A look at transverse speed of sound and minimum optical phonon frequency across crystals of space group P4/mmm

So what's in the table: 7 crystals of space group P4/mmm, with transverse speed of sound and minimum optical phonon frequency for each, worked out using PBEsol in VASP.

```
crystal	transverse speed of sound (km/s)	min. optical phonon at Γ (cm⁻¹)
HfNbC2	4.4	192.4
Al2CoNi	3.4	187.2
Hf3TiN4	3.8	105.5
NbMoSi4	5.2	186.0
TaNbP2	3.2	-125.6
CaLa	1.7	104.4
NaAgF2	1.7	77.8
```

There's a general trend here: the higher the transverse speed of sound, the higher the minimum optical phonon frequency, more or less. It doesn't hold for TaNbP2 compared with CaLa. Its transverse speed of sound is higher (3.2 km/s against 1.7 km/s), yet its minimum optical phonon frequency, at -125.6 cm⁻¹, is lower than that of CaLa, at 104.4 cm⁻¹. Of all the crystals listed, HfNbC2 comes out with the highest minimum optical phonon frequency, 192.4 cm⁻¹, while TaNbP2 has the lowest, -125.6 cm⁻¹. Any phonon frequency listed below zero is really an imaginary frequency. When that shows up, we read it as the structure not being stable in this form.